**Crystals of three elements: density and volume per atom**

Listed below are the density and volume per atom of 16 crystals of three elements, as calculated in ABINIT 10.8.3 with AM05. It should be kept in mind that the mean atomic mass follows from the formula and is therefore not an outcome of the calculations.

```
crystal,structure,density (g/cm³),volume per atom (Å³),mean atomic mass (u)
B2PN,R3m,3.18,8.7,16.7
Al5InN6,R3,4.13,11.2,27.8
MgZnO2,P-4m2,4.26,11.9,30.4
Ge2SiN4,spinel,5.81,9.4,32.8
K3ScCl6,Fm-3m,1.93,32.2,37.5
SrCaO2,P4/mmm,4.31,15.4,39.9
BaLiF3,cubic perovskite,5.25,12.7,40.3
BaNaF3,cubic perovskite,4.77,15.1,43.5
BaTiO3,Amm2,5.98,12.9,46.6
KBaF3,cubic perovskite,3.81,20.4,46.7
Rb3ScCl6,Fm-3m,2.46,34.7,51.4
BaAgF3,cubic perovskite,5.44,18.5,60.4
Hf2SiN4,spinel,9.18,11.4,63.0
BaSrO2,P4/mmm,5.55,19.2,64.2
Cs3ScCl6,Fm-3m,2.88,37.9,65.6
Ca3BiN,Pm-3m,4.98,22.9,68.6
```

On the whole, the volume per atom is larger where the mean atomic mass is higher. The tendency does not hold for Hf2SiN4 and K3ScCl6. The mean atomic mass is 63.0 u for Hf2SiN4 and 37.5 u for K3ScCl6, but the volume per atom of Hf2SiN4, 11.4 Å³, is smaller than the 32.2 Å³ of K3ScCl6. Of the crystals in the table, Cs3ScCl6 has the largest volume per atom (37.9 Å³) and B2PN the smallest (8.7 Å³).